Minimum direct gaps calculated for crystals of space group C2

In this example, 6 crystals of space group C2 are compared. Their minimum direct gaps were calculated with LDA, using VASP. Before these calculations, the crystal structures had been relaxed with PBEsol. The mean atomic mass in the table is not a result of the calculations. It follows directly from the formula.

| crystal | minimum direct gap (eV) | mean atomic mass (u) |
|---|---|---|
| BaLaBiI8 | 1.22 | 136 |
| HfTiO4 | 2.73 | 48 |
| Ge3CO8 | 3.36 | 30 |
| GeO2 | 3.53 | 35 |
| SiO2 | 5.54 | 20 |
| CO2 | 7.49 | 15 |

When the crystals are compared in pairs, the one with the larger minimum direct gap usually has the lower mean atomic mass. Not all crystals follow the trend, as GeO2 and Ge3CO8 show. The minimum direct gap is larger for GeO2 (3.53 eV versus 3.36 eV), but the mean atomic mass of GeO2, 35 u, is higher than that of Ge3CO8, 30 u. For CO2, the minimum direct gap is largest in the table, at 7.49 eV. For BaLaBiI8, it is smallest, at 1.22 eV. A single element is replaced by the next one down its group in the series CO2 7.49 eV, SiO2 5.54 eV, GeO2 3.53 eV. At each step, the minimum direct gap falls.